Table of density, volume per atom and band gap for crystals of four elements

For 16 crystals of four elements I have put together the density, volume per atom and band gap below. None of these numbers are measured. They come from r2SCAN calculations run in GPAW. Unlike the other columns, the mean atomic mass is simply worked out from the formula and is not a computed result.

```
crystal             density (g/cm³)  volume per atom (Å³)  band gap (eV)  mean atomic mass (u)
CaTiMoO6 (P312)                4.11                 12.58           3.01                    31
NaLiPtH4 (I-4m2)               4.81                 11.29           2.56                    33
Mg2SiGeP4 (I-4)                2.64                 21.50           1.74                    34
ScGaCu2O4 (P-3m1)              5.34                 11.88           1.31                    38
Si3GeSnC3 (Pm)                 4.60                 14.07           0.00                    39
RbCaScN2 (P-4m2)               2.78                 23.70           1.45                    40
CoNi4PdSi12 (Cmmm)             5.06                 13.43           0.00                    41
Na2Li2TeSe (R3m)               2.93                 25.18           2.70                    44
NaAgPtH4 (I-4m2)               6.75                 11.59           0.45                    47
Al3GaSb2As2 (Amm2)             4.35                 25.96           0.82                    68
NbWCN (P3m1)                  11.67                 10.77           0.00                    76
CaHfPd4P4 (C2/m)               7.56                 16.88           0.00                    77
TaWMo2P4 (Pmm2)                9.54                 14.81           0.00                    85
TaCu3As2I2 (Cmm2)              6.30                 25.53           0.65                    97
CdHg3TeS3 (P3m1)               6.89                 28.24           0.00                   117
InCuAu2Sb (P3m1)              11.25                 20.49           0.00                   139
```

There is a tendency for a higher density to go with a smaller band gap. It is a tendency, not a strict rule. Compare NaAgPtH4 with Si3GeSnC3: the density is 6.75 g/cm³ for NaAgPtH4 and 4.60 g/cm³ for Si3GeSnC3, so NaAgPtH4 has the higher density. Even so, its band gap of 0.45 eV is larger than the 0.00 eV of Si3GeSnC3. Another pair that does not fit is CaTiMoO6 and Mg2SiGeP4. Although CaTiMoO6 has the higher density, at 4.11 g/cm³ versus 2.64 g/cm³, its band gap is larger: 3.01 eV against 1.74 eV for Mg2SiGeP4.

Keep in mind that calculations like these don't tell us whether all of these crystals can actually be made. Some of them exist only on paper.